Calculated bulk moduli of crystals that contain gallium

This entry collects bulk moduli for 10 crystals that contain gallium. The values come from GFN1-xTB calculations carried out in tblite. The mean atomic mass column is derived from the formula, not from the calculations.

```
crystal         structure  bulk modulus (GPa)  mean atomic mass (u)
MgGa2O4            spinel                 105                 32.54
Al2Ga2BP5             R3m                  81                 35.91
ScAl6Ga3In2P12         P1                  72                 42.39
YGa6InN8            P-42m                  95                 45.88
Al2Ga5InP8             Cm                  71                 47.82
Al4Ga3InAs2P6          Pm                  68                 47.98
GaAl3As4            P-43m                  65                 56.29
Al3Ga4InAs8           R3m                  58                 67.13
Al2Ga2SbAs3          Pmm2                  61                 67.49
Ga3In3As2P4            Cm                  67                 68.95
```

On the whole, the bulk modulus tends to be lower where the mean atomic mass is higher. Compare Ga3In3As2P4 and Al3Ga4InAs8: the mean atomic mass is higher for Ga3In3As2P4 (68.95 u as opposed to 67.13 u), yet the bulk modulus of Ga3In3As2P4 is higher, at 67 GPa against 58 GPa. Among the 7 crystals that contain aluminium, the bulk modulus averages 68 GPa. Among the remaining crystals it averages 89 GPa.